### A comparison of volume per atom, density of states near the Fermi level and formation energy across crystals of three elements

This table summarizes calculated values of volume per atom, density of states near the Fermi level and formation energy for 11 crystals of three elements. Each value comes from LDA, as implemented in VASP.

| crystal | volume per atom (Å³) | DOS within 0.2 eV of the Fermi level (states/eV per atom) | formation energy (eV/atom) |
|---|---|---|---|
| MgHfP2 (R-3m) | 17.8 | 0.2 | -0.946 |
| Ta6CN2 (P312) | 13.1 | 0.3 | -1.031 |
| Cu3Au3Sb2 (Pmm2) | 16.9 | 0.3 | 0.082 |
| Mo2BC (R-3m) | 10.5 | 0.3 | -0.087 |
| AuSbTe2 (P3m1) | 33.9 | 0.4 | 0.180 |
| Ti3Nb2N5 (R-3m) | 9.6 | 0.4 | -1.894 |
| Na2MgHg (P6_3/mmc) | 24.6 | 0.5 | -0.160 |
| Hf3MoN2 (Imm2) | 14.1 | 0.5 | -1.311 |
| Ti4ZnPt (C2/m) | 15.1 | 0.9 | -0.448 |
| Ta3Ru5W2 (P4/mmm) | 14.9 | 1.0 | -0.072 |
| ScTi6Ta (P-6m2) | 16.9 | 1.1 | 0.055 |

For these crystals, the density of states near the Fermi level and the formation energy appear to vary independently of one another. The 3 crystals that contain tantalum have a mean density of states near the Fermi level of 0.8 states/eV per atom, compared with 0.4 states/eV per atom for the rest. The density of states near the Fermi level ranges from 0.2 states/eV per atom for MgHfP2 to 1.1 states/eV per atom for ScTi6Ta.